This table collects calculated formation energy, mean nearest-neighbour distance and density for 11 crystals that contain palladium, obtained with PET-MAD-S 1.6 as implemented in UPET. The column of mean atomic mass derives from the chemical formula rather than from the calculations.

```
crystal       structure  formation energy (eV/atom)  mean nearest-neighbour distance (Å)  mean atomic mass (u)  density (g/cm³)
Pd2IN              P4_2                       0.429                                 2.08                 88.44            6.796
PdW3Si3Ge2         Fmm2                       0.063                                 2.62                 98.61           11.463
CuPd          CsCl type                      -0.129                                 2.58                 84.98           10.656
AuHgPd2         Heusler                      -0.189                                 2.81                152.60           14.898
AgAuPd2Sn2        P-3m1                      -0.224                                 2.77                125.85           11.472
PdBi             P2_1/c                      -0.268                                 2.85                157.70           12.182
Al2CuPd           P-3m1                      -0.298                                 2.51                 55.98            5.855
Pd3Sn        Cu3Au type                      -0.499                                 2.83                109.49           11.325
Pd6Pt2Si7Ge          Pm                      -0.550                                 2.44                 81.12            8.989
Cs2PdPt2S4         C2/m                      -0.925                                 2.65                 98.96            5.996
K2PdBr4          P4/mmm                      -1.461                                 2.73                 72.03            3.524
```

The mean nearest-neighbour distance ranges from 2.08 Å for Pd2IN to 2.85 Å for PdBi. In general, a higher mean atomic mass goes with a larger mean nearest-neighbour distance in this table, though not in every case. One case against the tendency: Pd2IN, with a higher mean atomic mass than K2PdBr4 (88.44 u against 72.03 u), has a mean nearest-neighbour distance of 2.08 Å, which is smaller than the 2.73 Å of K2PdBr4.